Calculated formation energy, elastic constant C11 and elastic constant C33 of crystals of space group P4mm

For 9 crystals of space group P4mm, the table gives the formation energy, elastic constant C11 and elastic constant C33. These are calculated values, obtained with PBEsol in the unnamed plane-wave code.

\begin{tabular}{lrrr}
\hline
crystal & formation energy (eV/atom) & C11 (GPa) & C33 (GPa) \\
\hline
ZrHfTi2N4 & -1.866 & 499.01 & 570 \\
TiCo3Rh3Mo & -0.325 & 422.02 & 412 \\
Na2Ag2TeSe & -0.549 & 67.80 & 57 \\
ZrHf2TiN4 & -1.872 & 493.59 & 597 \\
Zn2Ni2SbAs & -0.134 & 169.18 & 214 \\
ZrTi2NbN4 & -1.698 & 504.91 & 594 \\
TiTaNb2N4 & -1.341 & 525.26 & 555 \\
Ti2V2SiGe & -0.681 & 188.81 & 352 \\
HfTi3CN3 & -1.668 & 529.95 & 570 \\
\hline
\end{tabular}

The elastic constant C11 and the elastic constant C33 tend to move in the same direction here, so crystals with a higher elastic constant C11 generally have a higher elastic constant C33. One exception is TiTaNb2N4, with an elastic constant C11 of 525.26 GPa and an elastic constant C33 of 555 GPa, compared with ZrHf2TiN4, with an elastic constant C11 of 493.59 GPa and an elastic constant C33 of 597 GPa. Its elastic constant C11 is higher, but its elastic constant C33 is lower. The 5 crystals that contain nitrogen have a mean elastic constant C11 of 510.54 GPa, and the others one of 211.95 GPa.